Table of effective electron mass and band gap for 6 crystals of space group P1 that contain oxygen. The calculations were done in CP2K with PBE+D3(BJ). Before these calculations, all structures had been relaxed with PBE. The mean atomic mass is not a calculated result. It follows directly from the formula.

```
crystal         mean atomic mass (u)  electron mass (mₑ)  band gap (eV)
Na7LiB4O10                     16.87                 0.5          3.659
KNa7B4O10                      18.33                 0.5          3.644
Li2Al2Si3GeO12                 20.84                 0.5          4.493
Na7AgB4O10                     21.46                 0.6          2.689
Li2Al2SiGe3O12                 25.29                 0.4          3.556
SiGe3N4O2                      33.40                 0.4          3.100
```

The band gap of Li2Al2Si3GeO12 is largest in the table at 4.493 eV, while that of Na7AgB4O10 is smallest at 2.689 eV. There is a general tendency for a higher mean atomic mass to come with a smaller band gap.

Not every pair follows it. For Li2Al2Si3GeO12 the mean atomic mass is 20.84 u and for Na7LiB4O10 it is 16.87 u, but the band gap of Li2Al2Si3GeO12 (4.493 eV) is larger than that of Na7LiB4O10 (3.659 eV). Mean band gap: 3.903 eV for the 3 crystals that contain lithium, 3.144 eV for all others. Band gaps calculated with PBE+D3(BJ) are usually smaller than measured ones. One caveat: calculations of this type can't tell whether all of these crystals can be made, and some are only on paper.